**Crystals that contain fluorine: calculated volume per atom, density and formation energy**

This table holds calculated values, not measured ones: the volume per atom, density and formation energy of 7 crystals that contain fluorine, obtained with PET-MAD-S 1.6 in UPET 0.3.1. The mean atomic mass is given by the formula and does not depend on the calculations.

| crystal | structure | volume per atom (Å³) | density (g/cm³) | mean atomic mass (u) | formation energy (eV/atom) |
|---|---|---|---|---|---|
| SnSbF | P-6m2 | 20.58 | 6.98 | 86.49 | -0.7260 |
| YTaPb2F12 | C222 | 14.51 | 6.52 | 57.01 | -3.4309 |
| AlTlF4 | C2/c | 13.58 | 6.26 | 51.23 | -3.2829 |
| Rb2AgPdF6 | Fm-3m | 16.25 | 5.10 | 49.92 | -2.1518 |
| BaZnF4 | R-3m | 14.93 | 5.17 | 46.45 | -3.2102 |
| Li2HfF6 | P-31m | 10.85 | 5.21 | 34.04 | -3.7266 |
| AlF3 | ReO3 type | 11.65 | 2.99 | 20.99 | -3.8688 |

A higher density usually goes with a higher mean atomic mass here. Li2HfF6 and Rb2AgPdF6 go against this: with 5.21 g/cm³ against 5.10 g/cm³, Li2HfF6 has the higher density, while its mean atomic mass (34.04 u) is lower than that of Rb2AgPdF6 (49.92 u).